Density and volume per atom for a set of crystals of space group Cm

This table holds calculated density and volume per atom for 13 crystals of space group Cm. The calculations used PBEsol and were run in VASP. Mean atomic mass comes from the chemical formula, not from the calculations.

| crystal | density (g/cm³) | volume per atom (Å³) | mean atomic mass (u) |
|---|---|---|---|
| Na3LiC2O6 | 2.36 | 11.5 | 16 |
| SiGeN2O | 3.75 | 12.8 | 29 |
| Ga6PN5 | 5.70 | 12.6 | 43 |
| YGa5N6 | 5.85 | 12.3 | 43 |
| TiTaNb2Al8 | 5.52 | 15.8 | 53 |
| Ca2As5P | 4.63 | 21.8 | 61 |
| SrHfTa2O8 | 7.75 | 13.5 | 63 |
| Si5Ge3Sn4 | 4.33 | 26.6 | 69 |
| In2AsN | 6.27 | 21.1 | 80 |
| Cd3Hg3Se2S4 | 6.45 | 26.3 | 102 |
| Zn3CdHg4Te8 | 6.91 | 32.0 | 133 |
| Pt6Te5S | 11.76 | 21.7 | 153 |
| SnPb | 7.11 | 38.1 | 163 |

For SnPb the volume per atom is 38.1 Å³, the largest value here. For Na3LiC2O6 it is 11.5 Å³, the smallest value. The mean atomic mass and the volume per atom tend to increase together in this table. The tendency does not hold for Pt6Te5S and Si5Ge3Sn4. Here Pt6Te5S has the higher mean atomic mass, 153 u against 69 u, but a smaller volume per atom, 21.7 Å³ against 26.6 Å³. Mean volume per atom: 12.6 Å³ for the 3 crystals that contain oxygen, 22.8 Å³ for the rest.